## Computed bulk modulus and Young's modulus across crystals that contain ruthenium

Here are 12 crystals that contain ruthenium, with their bulk modulus and Young's modulus as calculated with MACE-MPA-0 using MACE.

```json
[
  {"crystal": "Co4PdPt2Ru", "structure": "P2/m", "bulk modulus (GPa)": 215, "Young's modulus (GPa)": 274.6},
  {"crystal": "TaNbRu2", "structure": "Pmmm", "bulk modulus (GPa)": 214, "Young's modulus (GPa)": 167.7},
  {"crystal": "FeCo2Ni2Ru", "structure": "Pm", "bulk modulus (GPa)": 188, "Young's modulus (GPa)": 233.5},
  {"crystal": "Co8PdRu", "structure": "P2/m", "bulk modulus (GPa)": 195, "Young's modulus (GPa)": 260.2},
  {"crystal": "TaNbRu2O8", "structure": "Immm", "bulk modulus (GPa)": 202, "Young's modulus (GPa)": 165.9},
  {"crystal": "In2Ru", "structure": "Fddd", "bulk modulus (GPa)": 112, "Young's modulus (GPa)": 100.1},
  {"crystal": "Co3Rh2Ru", "structure": "P3m1", "bulk modulus (GPa)": 239, "Young's modulus (GPa)": 301.4},
  {"crystal": "TiRuO4", "structure": "P-42_1m", "bulk modulus (GPa)": 210, "Young's modulus (GPa)": 181.3},
  {"crystal": "CoIr2RuSi8", "structure": "P4mm", "bulk modulus (GPa)": 166, "Young's modulus (GPa)": 61.9},
  {"crystal": "TaAl3Ru2", "structure": "P4mm", "bulk modulus (GPa)": 192, "Young's modulus (GPa)": 252.3},
  {"crystal": "Ba2Sr2RuMoO8", "structure": "Amm2", "bulk modulus (GPa)": 99, "Young's modulus (GPa)": 108.1},
  {"crystal": "BaSr2Ru3O9", "structure": "P4/mmm", "bulk modulus (GPa)": 167, "Young's modulus (GPa)": 157.5}
]
```

Where the bulk modulus is higher, the Young's modulus is mostly higher too. TaNbRu2 and Co8PdRu go against this tendency. TaNbRu2 has the higher bulk modulus (214 GPa against 195 GPa), yet its Young's modulus is lower than that of Co8PdRu: 167.7 GPa compared with 260.2 GPa. With a bulk modulus of 215 GPa against 214 GPa, Co4PdPt2Ru and TaNbRu2 are close in that respect. Their Young's moduli are not, at 274.6 GPa and 167.7 GPa. Calculations of this kind cannot tell whether all of these crystals can actually be made, and some of them exist only on paper.